## Calculated ionisation energy and electron affinity of films with (010) faces

The calculations used PBE in the unnamed plane-wave code and cover 12 films with (010) faces. For each, the table gives the ionisation energy and electron affinity.

```
crystal	crystal structure	film	ionisation energy (eV)	electron affinity (eV)
YSc2N3(010)	C2/m	9.9 Å	2.90	2.28
YScAlInN4(010)	Cm	3.5 Å	4.05	2.51
MgWO4(010)	P2/c	5.8 Å	7.14	3.21
SnPb4Te2S3(010)	I4mm	12.5 Å	3.97	3.48
Sb2As2Te3S3(010)	C2/m	4.0 Å	5.30	3.82
SiSn(010)	Amm2	10.7 Å, H-capped	4.15	4.00
AlGa2AsP2(010)	–	12 Å, As at the surface	5.26	4.16
Ag2S(010)	Cmcm	14.8 Å	5.45	4.24
Al2InAs3(010)	Imm2	18.7 Å	5.11	4.25
ZnCd3Se2S2(010)	Cm	10.4 Å	5.79	4.33
MgCd3O4(010)	Cm	8.9 Å	5.76	4.79
SnSiO4(010)	Cmmm	6.5 Å	7.50	5.93
```

The electron affinity is largest for SnSiO4(010) and smallest for YSc2N3(010). There is a tendency for the ionisation energy to be higher where the electron affinity is larger. The tendency does not hold for Al2InAs3(010) and MgWO4(010). Although Al2InAs3(010) has a larger electron affinity, 4.25 eV compared with 3.21 eV, its ionisation energy of 5.11 eV is lower than the 7.14 eV of MgWO4(010). A mean electron affinity of 4.64 eV is found for the 3 crystals that contain oxygen, while the other crystals average 3.67 eV.